We start from a table of 9 films that contain thallium. For each one it gives the mean nearest-neighbour distance, surface energy and minimum direct gap, as calculated with PBEsol in VASP 6.6.1.

```
crystal            crystal structure    film  mean nearest-neighbour distance (Å)  surface energy (J/m²)  minimum direct gap (eV)
TlBS3(010)                    P2_1/c  11.8 Å                                2.145                   0.08                    1.992
CsTlICl(110)                    P4mm  10.3 Å                                3.133                   0.09                    2.737
TlSbPBr(11-20)                   R3m   7.9 Å                                2.721                   0.22                    1.185
TlBiTeSe(11-20)                  R3m   4.4 Å                                2.823                   0.28                    1.293
Na4TlBrCl4(11-20)               R-3m   6.1 Å                                2.805                   0.30                    2.765
TlCuSe2(110)                   I-42d   4.1 Å                                2.389                   0.30                    0.259
Ba2TlPCl2(11-20)               P-6m2   8.9 Å                                2.987                   0.39                    0.505
InTlSe2(101)                  I4/mcm  10.4 Å                                2.697                   0.46                    1.282
YTlS2(11-20)                    R-3m   4.0 Å                                2.675                   0.55                    2.434
```

In this set, no crystal has a minimum direct gap above that of Na4TlBrCl4(11-20) (2.765 eV), and none has one below that of TlCuSe2(110) (0.259 eV). If we sort the crystals by mean nearest-neighbour distance, the minimum direct gap goes up and down without a clear pattern.

The 3 crystals that contain selenium have a mean minimum direct gap of 0.945 eV. The others have a mean of 1.936 eV. InTlSe2(101) and YTlS2(11-20) have nearly the same mean nearest-neighbour distance (2.697 Å and 2.675 Å), but clearly different minimum direct gaps (1.282 eV and 2.434 eV).